This table gives calculated values of the band gaps for 8 crystals that contain lithium. The calculations were carried out with r2SCAN in VASP 6.6.1. Before these calculations, the structures had been relaxed with PBE. The mean atomic mass needs no calculation, since it is determined by the formula of each crystal.

```
crystal,mean atomic mass (u),band gap (eV)
LiCNO (Cm),12.2,5.27
Li18Si7Ge (P3m1),15.2,0.00
Li3AuB4C4 (P2/m),25.8,0.00
NaLiSb2F12 (R-3m),31.3,5.58
LiMoN2 (R3m),32.7,0.00
K4Li2AsP (Amm2),34.5,1.21
Na2LiBiO4 (P-6m2),40.7,0.00
Li2Pd4BiAsO8 (P4mm),53.2,0.77
```

No clear connection between the band gap and the mean atomic mass can be seen among these crystals.